We consider 10 crystals that contain sulfur. For each of them, density, shortest interatomic distance and band gap were calculated with r2SCAN, using the unnamed code.

```
crystal                density (g/cm³)  shortest distance (Å)  band gap (eV)
PbS (rock salt)                   7.45                  2.987            0.7
HgS (zinc blende)                 7.42                  2.567            0.0
Ag2S (antifluorite)               6.93                  2.681            0.0
CuInS2 (chalcopyrite)             4.75                  2.311            0.4
Cu2ZnSnS4 (I-4)                   4.60                  2.299            0.5
ZrS2 (fluorite)                   4.21                  2.709            0.1
ZnS (zinc blende)                 4.14                  2.334            2.7
Ga2S3 (P-3m1)                     3.91                  2.334            0.7
CsHS (I4/m)                       3.50                  1.354            3.9
RbScS2O8 (P-3m1)                  2.80                  1.446            4.8
```

Of all the crystals, PbS has the largest shortest interatomic distance, with 2.987 Å. At the other end stands CsHS, with 1.354 Å. Compare any two crystals in the table. In most cases, the one with the larger shortest interatomic distance also has the higher density. Ga2S3 and Cu2ZnSnS4 run against this tendency. Although Ga2S3 has the larger shortest interatomic distance (2.334 Å, compared with 2.299 Å for Cu2ZnSnS4), its density of 3.91 g/cm³ is lower than the 4.60 g/cm³ of Cu2ZnSnS4. Likewise, ZrS2 does not follow the tendency when set beside HgS. Its shortest interatomic distance of 2.709 Å is larger than the 2.567 Å of HgS. Its density of 4.21 g/cm³ is nevertheless lower than the 7.42 g/cm³ of HgS. Compare Ag2S and ZrS2. Their shortest interatomic distances are nearly equal, 2.681 Å and 2.709 Å. Their densities differ clearly, 6.93 g/cm³ against 4.21 g/cm³.